The table lists the minimum direct gap, volume per atom and density of 13 crystals of two elements, calculated with vdW-DF-cx in SIESTA 5.4.2. Mean atomic masses are given by the formula of each crystal and are not calculated results.

```
crystal  structure  minimum direct gap (eV)  volume per atom (Å³)  density (g/cm³)  mean atomic mass (u)
BaS       P6_3/mmc                      2.9                  39.1            3.594                    85
InTe           R3m                      0.2                  35.8            5.617                   121
CdS       wurtzite                      1.2                  25.3            4.745                    72
HfSe2         R-3m                      1.4                  25.0            7.438                   112
CsF      CsCl type                      6.1                  22.4            5.623                    76
Si7Sn        P-4m2                      0.3                  22.2            2.946                    39
SiGe         P-6m2                      0.5                  21.9            3.813                    50
BaO2        I4/mmm                      2.3                  16.5            5.683                    56
Y2O3          Ia-3                      4.2                  14.9            5.042                    45
ScN       P6_3/mmc                      1.1                  13.3            3.683                    29
ZrO2      fluorite                      3.7                  11.0            6.219                    41
BN        P6_3/mmc                      3.2                   8.7            2.382                    12
SiO2      P4_2/mnm                      5.0                   8.0            4.168                    20
```

The volume per atom and the mean atomic mass mostly rise together: crystals with a larger volume per atom usually show a higher mean atomic mass. The tendency does not hold for Si7Sn and BaO2. Although Si7Sn has a larger volume per atom (22.2 Å³, compared with 16.5 Å³), its mean atomic mass is lower: 39 u against 56 u. Averaged over the 4 crystals that contain oxygen, the volume per atom is 12.6 Å³. Over the remaining crystals it is 23.7 Å³. Of the crystals in the table, BaS has the largest volume per atom, 39.1 Å³, and SiO2 the smallest volume per atom, 8.0 Å³.